Films with (11-20) faces that contain nickel compared by mean nearest-neighbour distance, density of states near the Fermi level, surface energy and net spin moment per atom

Each row of the table belongs to one of 11 films with (11-20) faces that contain nickel and shows its mean nearest-neighbour distance, density of states near the Fermi level, surface energy and net spin moment per atom, as the unnamed code calculates them with PBE.

```
crystal,crystal structure,film,mean nearest-neighbour distance (Å),DOS within 0.2 eV of the Fermi level (states/eV per atom),surface energy (J/m²),net moment per atom (μB)
Fe5Ni(11-20),R-3m,3.9 Å,2.34,1.1,1.267,2.53
Fe3Co2Ni(11-20),P-3m1,4.0 Å,2.38,0.8,2.042,2.15
Co4Ni2Rh(11-20),R3m,6.4 Å,2.40,1.3,2.232,1.32
FeCoNi(11-20),P3m1,5.0 Å,2.40,1.2,2.278,1.77
Ni3Ir(11-20),R-3m,5.2 Å,2.40,2.1,2.373,0.55
Co2Ni3Cu2(11-20),R3m,6.2 Å,2.40,1.1,2.104,0.78
CoNiPt(11-20),P3m1,5.3 Å,2.42,1.3,1.978,1.00
Ni2Pd(11-20),P-3m1,6.6 Å,2.44,1.8,1.768,0.59
Ni2Cu5(11-20),R-3m,5.1 Å,2.44,0.9,1.817,0.12
FeNi4Pt2(11-20),R-3m,6.6 Å,2.46,1.5,1.910,0.96
CrNiTe2(11-20),P-3m1,8.0 Å,2.59,0.8,0.445,0.68
```

The net spin moment per atom ranges from 0.12 μB for Ni2Cu5(11-20) to 2.53 μB for Fe5Ni(11-20). The net spin moment per atom and the mean nearest-neighbour distance tend to move in opposite directions: a larger net spin moment per atom usually comes with a smaller mean nearest-neighbour distance. FeNi4Pt2(11-20) runs against this tendency: its net spin moment per atom is larger than that of Ni3Ir(11-20) (0.96 μB against 0.55 μB), yet its mean nearest-neighbour distance is larger (2.46 Å against 2.40 Å).